The following table contains calculated values of work function, density of states near the Fermi level and maximum atomic spin moment for 7 films that contain chromium. The calculations were carried out in the unnamed code with r2SCAN. For the relaxation of the crystal structures, which was done before these calculations, PBE had been used.

\begin{tabular}{lrrrrr}
\hline
crystal & crystal structure & film & work function (eV) & DOS within 0.2 eV of the Fermi level (states/eV per atom) & max. spin moment of an atom (μB) \\
\hline
Li2CrO3(010) & Cc & 12.7 Å & 5.338 & 0.268 & 2.145 \\
CrSb2(010) & Pnnm & 10.3 Å & 4.876 & 0.434 & 3.516 \\
MnCr2Te6(001) & – & 8 Å, Cr at the surface & 5.089 & 0.459 & 3.487 \\
NbCrP(001) & Pnma & 3.7 Å & 4.053 & 0.669 & 0.488 \\
CrSb(10-10) & NiAs type & 7.0 Å & 5.061 & 0.344 & 3.297 \\
Cr2Ni5Mo3Si5(110) & – & 10 Å, Cr at the surface & 4.612 & 0.760 & 3.484 \\
Cr3Te4(001) & C2/m & 18.4 Å & 4.975 & 0.349 & 3.538 \\
\hline
\end{tabular}

The maximum atomic spin moment does not follow the work function in any clear way for the crystals listed here. For Cr3Te4(001), the maximum atomic spin moment is largest in the table, at 3.538 μB. For NbCrP(001), it is smallest, at 0.488 μB.